Each row is one of 12 films with (110) faces that contain germanium. The columns give the electron affinity, ionisation energy and band gap. These are calculated values (PBE, CP2K 2026.2).

```json
[
  {"crystal": "GeSiC2(110)", "crystal structure": "I-42d", "film": "11.1 Å, H-capped", "electron affinity (eV)": 2.696, "ionisation energy (eV)": 4.78, "band gap (eV)": 2.086},
  {"crystal": "SiGeSn(110)", "crystal structure": "C2/m", "film": "7.9 Å, H-capped", "electron affinity (eV)": 3.339, "ionisation energy (eV)": 4.98, "band gap (eV)": 1.644},
  {"crystal": "SiGe(110)", "crystal structure": "zinc blende", "film": "13.8 Å, H-capped", "electron affinity (eV)": 3.433, "ionisation energy (eV)": 4.52, "band gap (eV)": 1.090},
  {"crystal": "Ge5Sn(110)", "crystal structure": "C2/m", "film": "7.9 Å, H-capped", "electron affinity (eV)": 3.555, "ionisation energy (eV)": 4.86, "band gap (eV)": 1.304},
  {"crystal": "SiGe7(110)", "crystal structure": "C2/m", "film": "13.0 Å, H-capped", "electron affinity (eV)": 3.603, "ionisation energy (eV)": 3.97, "band gap (eV)": 0.370},
  {"crystal": "Ge(110)", "crystal structure": "diamond", "film": "10.1 Å, H-capped", "electron affinity (eV)": 3.866, "ionisation energy (eV)": 4.43, "band gap (eV)": 0.563},
  {"crystal": "Ge6Sb2N4O3(110)", "crystal structure": "–", "film": "9 Å, Sb at the surface", "electron affinity (eV)": 4.334, "ionisation energy (eV)": 4.77, "band gap (eV)": 0.439},
  {"crystal": "ZrGeTe4(110)", "crystal structure": "Cmc2_1", "film": "7.7 Å", "electron affinity (eV)": 4.340, "ionisation energy (eV)": 4.73, "band gap (eV)": 0.391},
  {"crystal": "ZnGeP2(110)", "crystal structure": "I-42d", "film": "7.8 Å", "electron affinity (eV)": 4.688, "ionisation energy (eV)": 5.44, "band gap (eV)": 0.748},
  {"crystal": "Ge6P2N4O3(110)", "crystal structure": "–", "film": "9 Å, P at the surface", "electron affinity (eV)": 4.968, "ionisation energy (eV)": 5.56, "band gap (eV)": 0.597},
  {"crystal": "In2Ge2O7(110)", "crystal structure": "C2/m", "film": "5.3 Å", "electron affinity (eV)": 5.902, "ionisation energy (eV)": 7.38, "band gap (eV)": 1.476},
  {"crystal": "SiGeO4(110)", "crystal structure": "I4_1md", "film": "8.6 Å", "electron affinity (eV)": 6.033, "ionisation energy (eV)": 8.56, "band gap (eV)": 2.523}
]
```

SiGeO4(110) has the largest band gap in the table, with 2.523 eV. SiGe7(110) has the smallest band gap, with 0.370 eV. As a rule, a larger band gap comes with a higher ionisation energy. There may be exceptions. The trend is not strict. For GeSiC2(110) the band gap is 2.086 eV, for Ge6P2N4O3(110) it is 0.597 eV. So GeSiC2(110) has the larger band gap. But the ionisation energy of GeSiC2(110) (4.78 eV) is lower than that of Ge6P2N4O3(110) (5.56 eV). Split the table into two groups. The 5 crystals that contain silicon have a mean band gap of 1.543 eV. The rest have a mean of 0.788 eV.